The table gives calculated mean nearest-neighbour distance and maximum atomic spin moment for 7 crystals that contain magnesium. The calculations were done in VASP at the PBE level.

```
crystal	structure	mean nearest-neighbour distance (Å)	max. spin moment of an atom (μB)
MgCr4Se8	R3m	2.5279	2.90
MgCd2CuO4	Amm2	2.0453	0.58
MgCu2O4	spinel	1.9933	0.88
MgCoO2	Pmn2_1	1.9804	2.52
Mg2FeB6	C2/m	1.9483	2.14
MgMn2O4	Cmcm	1.9465	3.46
MgCr2P2O10	P1	1.6358	2.03
```

In this table we could not see any clear relation between the mean nearest-neighbour distance and the maximum atomic spin moment.